## Density, mean nearest-neighbour distance and band gap for crystals of space group P-4m2

The table below gives calculated density, mean nearest-neighbour distance and band gap for 6 crystals of space group P-4m2, obtained with BLYP as implemented in Quantum ESPRESSO. The column giving mean atomic mass is obtained from each formula and is not an outcome of the calculations.

```
crystal,density (g/cm³),mean atomic mass (u),mean nearest-neighbour distance (Å),band gap (eV)
HfTiO4,7.20,48,1.9936,2.35
Si3C,2.57,24,2.1035,0.00
HfNbO4,8.07,56,2.0608,0.00
YNbO4,5.60,41,2.1096,1.68
LuNbO4,7.88,55,2.0699,1.82
SiC3,3.19,16,1.7181,1.82
```

Crystals with a higher mean atomic mass generally also have a higher density, although the pattern is not without exceptions. The trend does not hold for Si3C and SiC3. Although Si3C has the higher mean atomic mass of the two (24 u versus 16 u), its density of 2.57 g/cm³ is lower than that of SiC3 (3.19 g/cm³).

Si3C is less dense than SiC3 although its atoms are heavier, because they take up more room: 15.52 Å³ per atom against 8.33 Å³. The values of density span from 2.57 g/cm³ (Si3C) up to 8.07 g/cm³ (HfNbO4).